Here we give the mean nearest-neighbour distance and density of states near the Fermi level for 7 crystals of space group P-6m2 that contain iodine. These are calculated values, obtained with rev-vdW-DF2 in VASP 6.6.1. The mean atomic mass depends only on the formula, so it is not a result of the calculations.

| crystal | mean nearest-neighbour distance (Å) | DOS within 0.2 eV of the Fermi level (states/eV per atom) | mean atomic mass (u) |
|---|---|---|---|
| Al2PI | 2.53 | 0.37 | 52.96 |
| NbPI | 2.65 | 0.91 | 83.59 |
| CrWP2I2 | 2.56 | 0.66 | 91.93 |
| MoAsI | 2.68 | 0.96 | 99.26 |
| Ga2BiI | 2.80 | 0.25 | 118.83 |
| ZnPbBiI | 2.86 | 0.27 | 152.12 |
| WBiI | 2.87 | 0.96 | 173.24 |

The mean nearest-neighbour distance ranges from 2.53 Å for Al2PI to 2.87 Å for WBiI. In this set, a larger mean nearest-neighbour distance generally comes with a higher mean atomic mass, although the relation is not strict. NbPI goes against the trend when set beside CrWP2I2. Its mean nearest-neighbour distance is larger, 2.65 Å against 2.56 Å, while its mean atomic mass is lower, 83.59 u against 91.93 u.